The values in the table were obtained from r2SCAN+D3(BJ) calculations in GPAW 26.7.0 and cover the density, lattice parameter a and minimum direct gap of 16 crystals with the rock-salt structure.

| crystal | density (g/cm³) | a (Å) | minimum direct gap (eV) |
|---|---|---|---|
| NaF | 2.904 | 4.5782 | 7.3 |
| NaCl | 2.267 | 5.5530 | 6.1 |
| RbCl | 2.859 | 6.5495 | 5.6 |
| KBr | 2.830 | 6.5366 | 5.2 |
| RbBr | 3.397 | 6.8638 | 5.0 |
| KH | 1.545 | 5.5654 | 3.9 |
| LiH | 0.846 | 3.9666 | 3.6 |
| RbH | 2.763 | 5.9383 | 3.3 |
| SrSe | 4.561 | 6.2366 | 3.2 |
| ZnO | 7.031 | 4.2521 | 3.1 |
| CaTe | 4.364 | 6.3433 | 3.0 |
| CsH | 3.541 | 6.3205 | 2.6 |
| BaSe | 4.945 | 6.6233 | 2.5 |
| BaO | 5.950 | 5.5523 | 2.3 |
| BaTe | 5.053 | 7.0358 | 2.3 |
| CuBr | 6.316 | 5.3235 | 1.8 |

- The minimum direct gap and the density mostly ran in opposite directions: crystals with a larger minimum direct gap generally showed a lower density.
- The tendency did not hold for NaF and LiH. Although the minimum direct gap of NaF was larger (7.3 eV, compared with 3.6 eV), its density came out higher (2.904 g/cm³, compared with 0.846 g/cm³).
- Along the series KH 3.9 eV, RbH 3.3 eV, CsH 2.6 eV, in which one element moved down its group while the rest stayed the same, every step lowered the minimum direct gap.